The electron mean free path at 300 K and elastic constant C11 in the following table were computed in the unnamed code with PBEsol, for 14 crystals that contain tungsten.

```
crystal,structure,electron mean free path at 300 K (nm),C11 (GPa)
TaW2Mo,P4/mmm,27,447.49
Nb2W3,I4/mmm,17,441.44
Zr2WSi2,P4/mbm,10,349.64
Nb2W2CN3,P3m1,9,640.59
TiAlWC,P6_3mc,7,357.54
V3Ga2WC2,P3m1,7,357.36
NbW2CN2,P3m1,6,666.29
Nb3W,Fm-3m,6,316.87
Ta2W3C5,P-6m2,5,637.24
TiTaAlW,P4mm,5,274.41
TiAlWC,P-6m2,4,353.56
ZrTi2WC4,I-4m2,4,622.63
VW3CN3,P3m1,3,692.17
HfAlWC,P-6m2,3,335.21
```

The elastic constant C11 does not follow the electron mean free path at 300 K in any obvious pattern here. The elastic constant C11 ranges from 274.41 GPa for TiTaAlW to 692.17 GPa for VW3CN3. Taking the 3 crystals that contain nitrogen on their own, their elastic constant C11 averages 666.35 GPa, against 408.49 GPa for the rest. One limitation is that calculations of this kind can't tell whether all these crystals can be made. Some of them have only been described on paper.